### Computed elastic constant C11, formation energy and density: crystals of space group P3m1

We calculated the elastic constant C11, formation energy and density for 8 crystals of space group P3m1 and collected the results in the table below. The method was PBEsol, and the program was VASP 6.6.1. The column with the mean atomic mass was taken from the formulas, not from the calculations.

\begin{tabular}{lrrrr}
\hline
crystal & C11 (GPa) & mean atomic mass (u) & formation energy (eV/atom) & density (g/cm³) \\
\hline
TiNbN & 419.8 & 51.59 & -1.25 & 6.7 \\
ZrNb3Al2C2 & 316.4 & 55.99 & -0.62 & 6.2 \\
CaAlSiH & 157.2 & 24.04 & -0.43 & 2.4 \\
ZnCdNF & 121.5 & 52.70 & -0.59 & 6.0 \\
Zn2CdHgS4 & 94.3 & 71.50 & -0.57 & 5.4 \\
AlGaIn2Sb4 & 80.0 & 101.67 & -0.06 & 5.3 \\
CdHg2Te2Se & 66.8 & 141.29 & -0.23 & 7.2 \\
Mg4TeSe3 & 64.3 & 57.72 & -1.11 & 3.4 \\
\hline
\end{tabular}

Of all the crystals, TiNbN had the highest elastic constant C11 (419.8 GPa), while Mg4TeSe3 had the lowest (64.3 GPa). The mean atomic mass and the elastic constant C11 tended to move in opposite directions. Crystals whose mean atomic mass was higher mostly had an elastic constant C11 that was lower. Not all crystals followed this. Compared with Mg4TeSe3, AlGaIn2Sb4 had a higher mean atomic mass, 101.67 u against 57.72 u, and still a higher elastic constant C11, 80.0 GPa against 64.3 GPa. The 3 crystals that contain cadmium had a mean elastic constant C11 of 94.2 GPa. For the other crystals the mean was 207.5 GPa.